Below are gap between filled and empty levels, outward shift of the neighbours and maximum shift of a host atom for 7 point defects in crystals that contain nitrogen. All values come from PBE calculations run in VASP 6.6.1.

| crystal | crystal structure | defect | gap between filled and empty levels (eV) | mean outward shift of neighbours (Å) | max. shift of a host atom (Å) |
|---|---|---|---|---|---|
| In6P5N | C222 | In vacancy (next to 1 N), cell of 23 atoms | 0.00 | 0.485 | 0.5 |
| Ge2SnN4 | Pm | Ge vacancy (site 4 of 4), cell of 27 atoms | 0.00 | 0.046 | 0.5 |
| B2AsN | P-4m2 | As-on-N antisite, cell of 32 atoms | 0.19 | 0.357 | 0.4 |
| Al6P5N | P31m | N-on-P antisite (site 1 of 2), cell of 36 atoms | 1.53 | -0.333 | 0.3 |
| Si3Ge3N8 | P-6 | N-on-Si antisite, cell of 28 atoms | 0.00 | -0.012 | 0.3 |
| InAlN2 | Pmc2_1 | Al-on-In antisite, cell of 32 atoms | 1.34 | -0.211 | 0.2 |
| Si4GeSnN8 | Pm | Ge-on-Si antisite (site 2 of 4), cell of 28 atoms | 2.54 | 0.082 | 0.1 |

Most crystals with a larger maximum shift of a host atom have a smaller gap between filled and empty levels, with some exceptions. The trend does not always hold. The As-on-N antisite in B2AsN has a larger maximum shift of a host atom than the N-on-Si antisite in Si3Ge3N8 (0.4 Å against 0.3 Å), yet its gap between filled and empty levels is larger: 0.19 eV compared with 0.00 eV.